Using Quantum ESPRESSO 7.5 and PBEsol, the c-axis phonon-limited hole mobility at 300 K, volume per atom and Poisson's ratio were calculated for 7 crystals of space group P-3m1. The results are tabulated below. Mobilities combine HSE06 bands (VASP) with GGA electron–phonon couplings (Quantum ESPRESSO).

```
crystal,c-axis phonon-limited hole mobility at 300 K (cm²/(V s)),volume per atom (Å³),Poisson's ratio
Y2AlN3,406.03,12.3,0.2787
ScIn2N3,50.15,12.0,0.2579
AlIn2N3,108.61,11.1,0.2567
Al2InN3,77.06,9.7,0.2249
MgAl2C2,123.87,11.4,0.2206
AlGa2N3,63.20,9.0,0.2170
Li2ZrN2,26.22,10.0,0.1677
```

The Poisson's ratios and volumes per atom broadly follow each other: where the Poisson's ratio is higher, the volume per atom is mostly larger too. One departure concerns AlIn2N3 and MgAl2C2. The Poisson's ratio is 0.2567 for AlIn2N3 and 0.2206 for MgAl2C2, while the volume per atom is 11.1 Å³ and 11.4 Å³ respectively, so the volume per atom of AlIn2N3 is smaller despite the higher Poisson's ratio. Although their Poisson's ratios are almost equal, at 0.2206 and 0.2170, MgAl2C2 and AlGa2N3 differ markedly in volume per atom: 11.4 Å³ against 9.0 Å³.